This entry collects 11 crystals of three elements. For each one I list the elastic constant C11 and elastic constant C12, calculated in VASP at the PBEsol level.

\begin{tabular}{lrr}
\hline
crystal & C11 (GPa) & C12 (GPa) \\
\hline
GaIn2N3 (P3m1) & 239.2 & 100.3 \\
ScAgSn (half-Heusler) & 123.5 & 68.9 \\
Cs2IBr (P4/mmm) & 17.5 & 12.4 \\
Cs2NiO2 (I4/mmm) & 34.5 & 19.4 \\
Ti3AlN2 (P6\_3/mmc) & 362.4 & 88.1 \\
CaAl2C2 (P-3m1) & 305.4 & 64.0 \\
Cd4Se3S (P3m1) & 75.5 & 46.2 \\
AlB3P4 (P-43m) & 244.8 & 81.9 \\
RbBr2F (P4/mmm) & 27.3 & 8.9 \\
Hg3TeS2 (P3m1) & 73.9 & 40.6 \\
FeCo2Ni (P4/mmm) & 372.8 & 112.7 \\
\hline
\end{tabular}

I see a tendency for the elastic constant C11 to be higher where the elastic constant C12 is higher. GaIn2N3 and CaAl2C2 do not fit the trend: elastic constant C12 100.3 GPa against 64.0 GPa, yet elastic constant C11 239.2 GPa against 305.4 GPa, so the elastic constant C11 of GaIn2N3 is lower.